Shear modulus and elastic constant C33 of crystals of three elements

The shear modulus and elastic constant C33 of 12 crystals of three elements were calculated with PBEsol in GPAW 26.7.0 and are listed below. No calculation is needed for the mean atomic mass, which follows from the formula.

```
crystal           mean atomic mass (u)  shear modulus (GPa)  C33 (GPa)
K2GeF6 (P-3m1)                      29                   13         45
MoSiC2 (R3m)                        37                   97        432
SrNiO2 (P4/mmm)                     45                   73        180
GaAsS4 (I-4)                        45                   14         41
Ga2CS (P3m1)                        46                   55        167
ScIn2N3 (P-3m1)                     53                  112        358
Ti2AlRu (P4/mmm)                    56                   54        182
LaLuO3 (P-3m1)                      72                   31        160
TaMoC2 (P-6m2)                      75                  190        825
CsLiTe (P4/nmm)                     89                   10         27
RbBiSe2 (R-3m)                     113                   20         58
CuAuSn2 (P-3m1)                    124                   32        175
```

In most cases, the crystal with the higher elastic constant C33 also has the higher shear modulus. An exception: the elastic constant C33 of K2GeF6 is higher than that of GaAsS4 (45 GPa against 41 GPa), but its shear modulus is lower (13 GPa against 14 GPa). TaMoC2 has the highest elastic constant C33 in the table, 825 GPa, and CsLiTe the lowest, 27 GPa.